Copper interstitials in crystals that contain silicon compared by maximum shift of a host atom and defect formation energy

The values of maximum shift of a host atom and defect formation energy in this table are calculated, not measured. They come from SevenNet-0 runs in SevenNet for 8 copper interstitials in crystals that contain silicon.

| crystal | crystal structure | defect | max. shift of a host atom (Å) | defect formation energy (eV) |
|---|---|---|---|---|
| Si3Ge2 | C2/m | Cu interstitial, cell of 31 atoms | 0.057 | 0.72 |
| SiGe | P-3m1 | Cu interstitial, cell of 37 atoms | 0.070 | 0.76 |
| Si3Ge3SnC | R3m | Cu interstitial, cell of 33 atoms | 2.298 | 1.41 |
| Si7Ge3 | R3m | Cu interstitial, cell of 31 atoms | 0.046 | 0.66 |
| Sc2TiSiO7 | Cm | Cu interstitial, cell of 34 atoms | 0.839 | 2.82 |
| SiO2 | Pna2_1 | Cu interstitial, cell of 25 atoms | 0.156 | 3.28 |
| Si | R-3m | Cu interstitial, −2% biaxial strain in the (111) plane, cell of 33 atoms | 0.077 | 0.74 |
| Si2Ge | Imm2 | Cu interstitial, cell of 31 atoms | 0.048 | 0.66 |

- In this table, the defect formation energy tends to be higher where the maximum shift of a host atom is larger.
- The Cu interstitial in Si3Ge3SnC and the Cu interstitial in SiO2 do not fit the tendency. The maximum shift of a host atom is 2.298 Å for the Cu interstitial in Si3Ge3SnC and 0.156 Å for the Cu interstitial in SiO2. The defect formation energy is 1.41 eV for the Cu interstitial in Si3Ge3SnC and 3.28 eV for the Cu interstitial in SiO2, so the defect formation energy of the Cu interstitial in Si3Ge3SnC is lower.
- The maximum shift of a host atom is largest for the Cu interstitial in Si3Ge3SnC, with 2.298 Å. It is smallest for the Cu interstitial in Si7Ge3, with 0.046 Å.